SCAN calculations in VASP 6.6.1 supply the band gap and effective electron mass for the 8 crystals of three elements of this table.

| crystal | band gap (eV) | electron mass (mₑ) |
|---|---|---|
| ScBO3 (R-3c) | 4.852 | 1.453 |
| LiTaO3 (R3c) | 4.443 | 1.246 |
| ScAlO3 (I4/mcm) | 3.208 | 1.166 |
| ScNbO4 (Cmmm) | 2.550 | 0.869 |
| Li2PbO2 (C2/c) | 2.616 | 0.638 |
| RbPbBr3 (Pnma) | 3.100 | 0.617 |
| CaMgC4 (Cmmm) | 2.277 | 0.473 |
| In2BN3 (P3m1) | 0.485 | 0.099 |

In most cases, a crystal with a larger effective electron mass also has a larger band gap. ScNbO4 has a larger effective electron mass than RbPbBr3 (0.869 mₑ against 0.617 mₑ). Its band gap, at 2.550 eV, is nevertheless smaller than the 3.100 eV of RbPbBr3. Of the crystals listed, ScBO3 has the largest band gap, at 4.852 eV, and In2BN3 the smallest, at 0.485 eV. A mean band gap of 3.534 eV holds for the 5 crystals that contain oxygen, and one of 1.954 eV for the others.